### Crystals that contain zirconium: density and mean nearest-neighbour distance

For 9 crystals that contain zirconium, the table gives the density and mean nearest-neighbour distance obtained from LDA calculations in VASP. The mean atomic mass is not a calculated result but follows from the formula.

```json
[
  {"crystal": "ZrTi4N5 (I4/mmm)", "density (g/cm³)": 6.04, "mean nearest-neighbour distance (Å)": 2.068, "mean atomic mass (u)": 35.3},
  {"crystal": "ZrV3N4 (Pm-3m)", "density (g/cm³)": 6.70, "mean nearest-neighbour distance (Å)": 2.103, "mean atomic mass (u)": 37.5},
  {"crystal": "NaLaZr2O6 (Fm-3m)", "density (g/cm³)": 5.40, "mean nearest-neighbour distance (Å)": 2.207, "mean atomic mass (u)": 44.0},
  {"crystal": "ZrCo6Si2Ge4 (P-6m2)", "density (g/cm³)": 8.33, "mean nearest-neighbour distance (Å)": 2.382, "mean atomic mass (u)": 60.9},
  {"crystal": "ZrZnNi4 (F-43m)", "density (g/cm³)": 8.96, "mean nearest-neighbour distance (Å)": 2.465, "mean atomic mass (u)": 65.2},
  {"crystal": "Zr4As5P3 (Pm)", "density (g/cm³)": 6.57, "mean nearest-neighbour distance (Å)": 2.644, "mean atomic mass (u)": 69.4},
  {"crystal": "ZrCoGe2 (P4/nmm)", "density (g/cm³)": 7.97, "mean nearest-neighbour distance (Å)": 2.522, "mean atomic mass (u)": 73.9},
  {"crystal": "ZrTiAg (P4/nmm)", "density (g/cm³)": 7.63, "mean nearest-neighbour distance (Å)": 2.795, "mean atomic mass (u)": 82.3},
  {"crystal": "ZrHf2Al (Pmm2)", "density (g/cm³)": 10.01, "mean nearest-neighbour distance (Å)": 2.985, "mean atomic mass (u)": 118.8}
]
```

The mean nearest-neighbour distance ranges from 2.068 Å for ZrTi4N5 to 2.985 Å for ZrHf2Al. The mean atomic mass and the mean nearest-neighbour distance tend to rise together: crystals with a higher mean atomic mass mostly show a larger mean nearest-neighbour distance. The tendency does not hold for ZrCoGe2 and Zr4As5P3. Of the two, ZrCoGe2 has the higher mean atomic mass (73.9 u against 69.4 u), while its mean nearest-neighbour distance is smaller: 2.522 Å against 2.644 Å.